# Poisson's ratio, longitudinal speed of sound, band gap and volume per atom of crystals that contain cadmium

All values below are calculated results, not measurements: Poisson's ratio, longitudinal speed of sound, band gap and volume per atom of 9 crystals that contain cadmium, obtained with PBE using SIESTA.

```
crystal,structure,Poisson's ratio,longitudinal speed of sound (km/s),band gap (eV),volume per atom (Å³)
Cd3Ni,Cu3Au type,0.3665,3.830,0.0,17.60
Cd4Se3S,P-43m,0.3631,3.657,0.7,28.98
Cd4Te3Se,P-43m,0.3623,3.101,0.5,35.08
Cd4TeSe3,P-43m,0.3532,3.394,0.5,31.83
CdZnS2,Pmc2_1,0.3530,4.750,1.6,22.75
CdCuO2,P4/mmm,0.3437,5.252,0.0,11.99
SrCdF4,R-3m,0.3433,4.819,4.0,15.36
Al2CdSe4,spinel,0.3307,4.486,1.4,23.67
Sc2CdO4,spinel,0.3254,6.727,2.7,13.40
```

As volume per atom goes up, longitudinal speed of sound mostly goes down: entries with a larger volume per atom usually show a lower longitudinal speed of sound. The tendency breaks for CdZnS2 and Cd3Ni. Although the volume per atom of CdZnS2 (22.75 Å³) is larger than that of Cd3Ni (17.60 Å³), the longitudinal speed of sound of CdZnS2 (4.750 km/s) is higher than that of Cd3Ni (3.830 km/s). Mean longitudinal speed of sound: 3.659 km/s for the 4 crystals that contain selenium, 5.076 km/s for the remaining ones.